This section turns to 15 crystals that contain bromine, whose longitudinal speed of sound and transverse speed of sound were computed with PET-OMAD-S as implemented in UPET 0.3.1 and are listed in the table that follows. Whereas the other quantities were calculated, the mean atomic mass is obtained directly from the formula of each crystal.

| crystal | longitudinal speed of sound (km/s) | transverse speed of sound (km/s) | mean atomic mass (u) |
|---|---|---|---|
| Pb4IBr7 (Cm) | 2.1 | 1.00 | 126 |
| Cs2BrCl (R-3m) | 2.4 | 1.30 | 95 |
| Rb2TiBr2Cl4 (Imm2) | 2.6 | 1.45 | 58 |
| K2IBr (P4/mmm) | 2.7 | 1.47 | 71 |
| RbK3Br4 (Pm-3m) | 2.9 | 1.60 | 65 |
| Cs2AuPBr6 (P4/mmm) | 2.9 | 1.57 | 97 |
| K4Br3Cl (Pm-3m) | 3.2 | 1.78 | 54 |
| Zn2CdHgP2BrCl (Cm) | 3.2 | 1.63 | 78 |
| Rb4BrF3 (Pm-3m) | 3.3 | 1.81 | 60 |
| Ba2BrN (R-3m) | 3.4 | 1.79 | 92 |
| Na3AgBr4 (Pm-3m) | 3.4 | 1.76 | 62 |
| Cu4IBr3 (P-43m) | 3.5 | 1.50 | 78 |
| Pt2BrN (P-4m2) | 3.6 | 1.47 | 121 |
| Na4Br3F (Pm-3m) | 3.8 | 2.15 | 44 |
| Ca2BrN (R-3m) | 5.5 | 3.26 | 44 |

As a rough tendency, rather than a strict rule, the transverse speed of sound is higher for those crystals whose longitudinal speed of sound is higher. Pt2BrN runs against this tendency: its longitudinal speed of sound of 3.6 km/s is higher than that of K4Br3Cl (3.2 km/s), yet its transverse speed of sound, 1.47 km/s, is lower than the 1.78 km/s found for K4Br3Cl. The mean longitudinal speed of sound is 4.2 km/s among the 3 crystals that contain nitrogen and 3.0 km/s among those that do not.